For 11 crystals that contain nickel we compute the mean nearest-neighbour distance and density with LDA, using GPAW 26.7.0, and collect the results in the table below.

```
crystal	structure	mean nearest-neighbour distance (Å)	density (g/cm³)
CoNiB2	P4/mmm	2.119	7.78
Ni4PtGe3	Pm	2.335	10.81
Al3NiRhIr	P3m1	2.508	9.53
Al2NiOs	P4/mmm	2.523	10.18
Al3CoNi2	P-3m1	2.431	6.31
CoNi	P4/mmm	2.402	9.69
ScAl2Ni	P4/mmm	2.716	4.42
CoNi3Ge8	P4/mmm	2.413	7.74
Co3NiSi8	I4/mmm	2.288	5.15
MgCoNi2C	P4/mmm	2.006	6.86
Ta2NiRuSi2	R-3m	2.459	10.10
```

The data reveal no systematic link between the density and the mean nearest-neighbour distance. For the mean nearest-neighbour distance, ScAl2Ni marks the upper end of the table at 2.716 Å, and MgCoNi2C marks the lower end at 2.006 Å.